### A comparison of density and volume per atom in crystals of space group I4/mmm that contain oxygen

Calculations with PBE in VASP 6.6.1 provided the density and volume per atom of 9 crystals of space group I4/mmm that contain oxygen, which are presented in the following table. It should be added that the mean atomic mass follows from the formula alone and is not an outcome of the calculations.

```json
[
  {"crystal": "La3O2", "density (g/cm³)": 3.8, "volume per atom (Å³)": 39.6, "mean atomic mass (u)": 90},
  {"crystal": "Lu4ZrO", "density (g/cm³)": 8.6, "volume per atom (Å³)": 25.9, "mean atomic mass (u)": 135},
  {"crystal": "Nb3Si2O", "density (g/cm³)": 5.1, "volume per atom (Å³)": 18.9, "mean atomic mass (u)": 58},
  {"crystal": "SrSn2O3", "density (g/cm³)": 5.6, "volume per atom (Å³)": 18.3, "mean atomic mass (u)": 62},
  {"crystal": "LuPd2O2", "density (g/cm³)": 9.0, "volume per atom (Å³)": 15.4, "mean atomic mass (u)": 84},
  {"crystal": "Ta2NbO2", "density (g/cm³)": 10.7, "volume per atom (Å³)": 15.2, "mean atomic mass (u)": 97},
  {"crystal": "Ti3O", "density (g/cm³)": 4.7, "volume per atom (Å³)": 14.2, "mean atomic mass (u)": 40},
  {"crystal": "FeO", "density (g/cm³)": 6.0, "volume per atom (Å³)": 10.0, "mean atomic mass (u)": 36},
  {"crystal": "Li2TaO3", "density (g/cm³)": 6.9, "volume per atom (Å³)": 9.7, "mean atomic mass (u)": 40}
]
```

The volume per atom ranges from 9.7 Å³ for Li2TaO3 to 39.6 Å³ for La3O2. In the majority of cases, the crystals of larger volume per atom are also those of higher mean atomic mass. An exception is Nb3Si2O. Its volume per atom (18.9 Å³) is larger than that of Ta2NbO2 (15.2 Å³), yet its mean atomic mass, 58 u, is lower than the 97 u of Ta2NbO2.